## Formation energy and mean nearest-neighbour distance, computed for crystals that contain cobalt

VASP 6.6.1 calculations with r2SCAN supplied the formation energy and mean nearest-neighbour distance of the 10 crystals that contain cobalt tabulated below.

```json
[
  {"crystal": "CoPd3Te2S2", "structure": "P3m1", "formation energy (eV/atom)": -0.1938, "mean nearest-neighbour distance (Å)": 2.5749},
  {"crystal": "NbCo2", "structure": "cubic Laves", "formation energy (eV/atom)": -0.0023, "mean nearest-neighbour distance (Å)": 2.4940},
  {"crystal": "AlCoCuRu", "structure": "P4mm", "formation energy (eV/atom)": -0.0945, "mean nearest-neighbour distance (Å)": 2.4882},
  {"crystal": "AlFe2Co4Ge", "structure": "P4/nmm", "formation energy (eV/atom)": -0.3438, "mean nearest-neighbour distance (Å)": 2.4476},
  {"crystal": "Al2Co", "structure": "P4/mmm", "formation energy (eV/atom)": -0.3865, "mean nearest-neighbour distance (Å)": 2.4266},
  {"crystal": "CoS", "structure": "NiAs type", "formation energy (eV/atom)": -0.3295, "mean nearest-neighbour distance (Å)": 2.3100},
  {"crystal": "Co2NiIrSi8", "structure": "C2/m", "formation energy (eV/atom)": -0.4453, "mean nearest-neighbour distance (Å)": 2.3035},
  {"crystal": "CoNi3SiGe3", "structure": "Pm", "formation energy (eV/atom)": -0.2937, "mean nearest-neighbour distance (Å)": 2.3034},
  {"crystal": "Co2PtSi6", "structure": "P-3m1", "formation energy (eV/atom)": -0.4270, "mean nearest-neighbour distance (Å)": 2.2875},
  {"crystal": "TiCoO3", "structure": "R-3", "formation energy (eV/atom)": -2.5168, "mean nearest-neighbour distance (Å)": 1.9105}
]
```

The formation energy ranges from -2.5168 eV/atom for TiCoO3 to -0.0023 eV/atom for NbCo2. In most cases, a crystal whose mean nearest-neighbour distance is larger also has a higher formation energy. Al2Co runs against this tendency: its mean nearest-neighbour distance of 2.4266 Å is larger than that of CoNi3SiGe3 (2.3034 Å), yet its formation energy, -0.3865 eV/atom, is lower than the -0.2937 eV/atom of CoNi3SiGe3. Calculations of this kind do not show whether all of these crystals can be made, and some exist only on paper.